### Crystals of space group P6/mmm and their calculated density and volume per atom

We calculated the density and volume per atom of 18 crystals of space group P6/mmm with PBE as implemented in the unnamed plane-wave code, and the table that follows reports the values obtained. The mean atomic mass is included for comparison. It follows from the formula and is not an outcome of the calculations.

```
crystal   density (g/cm³)  mean atomic mass (u)  volume per atom (Å³)
ZnPb2                9.31                 159.9                  28.5
GaRe2Sb3            10.83                 134.6                  20.6
NaHf2                8.75                 126.7                  24.0
InSb                 6.18                 118.3                  31.8
NbTe                 7.70                 110.3                  23.8
Sn3Te2O              5.50                 104.6                  31.6
ZrPd3Ge2             4.79                  92.6                  32.1
Sr2Y                 3.37                  88.0                  43.4
SnSe5                5.46                  85.6                  26.1
Rb2Zn                2.40                  78.8                  54.6
RbBaSi2              2.47                  69.7                  46.9
BeTe                 5.37                  68.3                  21.1
Cu                   8.66                  63.5                  12.2
Ga2PdS3              3.22                  57.0                  29.4
BeSe2                3.60                  55.7                  25.7
Si4Ge                3.52                  37.0                  17.4
RuC5                 4.82                  26.9                   9.2
MgO5                 3.01                  17.4                   9.6
```

Crystals with a higher density tend to have a higher mean atomic mass as well, although the trend is not strict. One pair that departs from this trend is RuC5 and Rb2Zn. Although the density of RuC5 is higher (4.82 g/cm³ compared with 2.40 g/cm³), its mean atomic mass of 26.9 u is lower than the 78.8 u found for Rb2Zn.

Even with its heavier atoms, Rb2Zn ends up less dense than RuC5. The volume per atom of Rb2Zn is 54.6 Å³, compared with 9.2 Å³ for RuC5, and as density equals mean atomic mass divided by volume per atom, this explains the difference. For ZrPd3Ge2 the density is 4.79 g/cm³ and for RuC5 it is 4.82 g/cm³, so the two hardly differ, yet the mean atomic mass amounts to 92.6 u in the first case and 26.9 u in the second. Of all the crystals listed, GaRe2Sb3 shows the highest density (10.83 g/cm³) and Rb2Zn the lowest (2.40 g/cm³).